Scope: 7 crystals of space group C2/m. Quantities: volume per atom, net spin moment per atom outside the frozen 4f shells and formation energy. Method: PBE, run in VASP.

\begin{tabular}{lrrr}
\hline
crystal & volume per atom (Å³) & net moment per atom, without frozen 4f (μB) & formation energy (eV/atom) \\
\hline
Sm2Fe17C2 & 12.8 & 1.70 & -0.04 \\
Pr2CrGa2 & 24.2 & 0.58 & -0.29 \\
Dy8Fe2Rh3B12 & 14.2 & 0.10 & -0.35 \\
Tb6Ga15In2Co5 & 18.0 & 0.03 & -0.45 \\
Pr3CoGe3 & 23.3 & 0.00 & -0.70 \\
Er4NiBiSb8 & 26.3 & 0.00 & -0.59 \\
NdErFeAs2 & 20.9 & 0.00 & -0.88 \\
\hline
\end{tabular}

Sorting by formation energy shows a tendency: a higher formation energy is usually paired with a larger net spin moment per atom outside the frozen 4f shells.